Notes on minimum direct gap and electron affinity of films with (11-20) faces

This table holds the minimum direct gap and electron affinity of 12 films with (11-20) faces, calculated with PBEsol in VASP.

```
crystal            crystal structure    film  minimum direct gap (eV)  electron affinity (eV)
GaAgO2(11-20)                   R-3m   7.5 Å                      0.7                    4.52
AlInAs2(11-20)                  P3m1   6.2 Å                      1.2                    4.48
GaTlAsP(11-20)                  P3m1  10.2 Å                      0.6                    4.27
AlGa3As2P2(11-20)                R3m   7.9 Å                      1.5                    4.22
Al3AsPN(11-20)                  P3m1   3.7 Å                      1.7                    3.89
Ga3In2Sb5(11-20)                 R3m   4.4 Å                      1.3                    3.86
AlGaSbAs(11-20)                 P3m1   4.2 Å                      1.6                    3.81
Zn3Hg2SeS4(11-20)                R3m   4.0 Å                      2.1                    3.78
MgTe(11-20)                 wurtzite  13.7 Å                      2.6                    3.33
Pb2SeS(11-20)                   R-3m   4.2 Å                      1.8                    3.19
Na3LiS4(11-20)                 P-6m2  10.8 Å                      1.1                    3.09
NaYS2(11-20)                    R-3m   3.9 Å                      3.1                    2.52
```

Of all entries, NaYS2(11-20) comes out with the largest minimum direct gap (3.1 eV). The smallest minimum direct gap is that of GaTlAsP(11-20), at 0.6 eV. On the whole, the minimum direct gap is smaller where the electron affinity is larger. An exception is Al3AsPN(11-20): its electron affinity is larger than that of Na3LiS4(11-20) (3.89 eV against 3.09 eV), yet its minimum direct gap is larger (1.7 eV against 1.1 eV).